For 18 crystals of space group Cmmm that contain oxygen, I give the minimum direct gaps below. These are calculated values, obtained with PBE as implemented in CP2K 2026.2. Before these calculations, all structures were relaxed with r2SCAN. The column for mean atomic mass is derived from each formula, not computed.

| crystal | mean atomic mass (u) | minimum direct gap (eV) |
|---|---|---|
| La2TaAlO7 | 54.3 | 0.7 |
| Sc4TeSeO4 | 45.0 | 1.0 |
| TiGeO4 | 30.7 | 1.2 |
| ZrGeO4 | 38.0 | 1.3 |
| NbBiO4 | 61.0 | 1.4 |
| Pb2OF2 | 93.7 | 1.5 |
| Hf3TiO8 | 59.3 | 1.8 |
| TaBiO4 | 75.7 | 1.9 |
| BiSbO4 | 65.8 | 1.9 |
| HfTi2Pb3O9 | 69.3 | 2.1 |
| Hf3SnO8 | 65.2 | 2.3 |
| Zr2HfTiO8 | 44.7 | 2.5 |
| La2ScTaO7 | 56.0 | 2.8 |
| La2LuTaO7 | 67.8 | 3.0 |
| Ca2OF2 | 26.8 | 3.4 |
| La2YTaO7 | 60.0 | 3.4 |
| La2LuAl3O9 | 45.2 | 3.5 |
| ZrHf3O8 | 62.9 | 3.6 |

The largest minimum direct gap in the table belongs to ZrHf3O8, at 3.6 eV, and the smallest to La2TaAlO7, at 0.7 eV. I find no clear link between the minimum direct gap and the mean atomic mass for these crystals.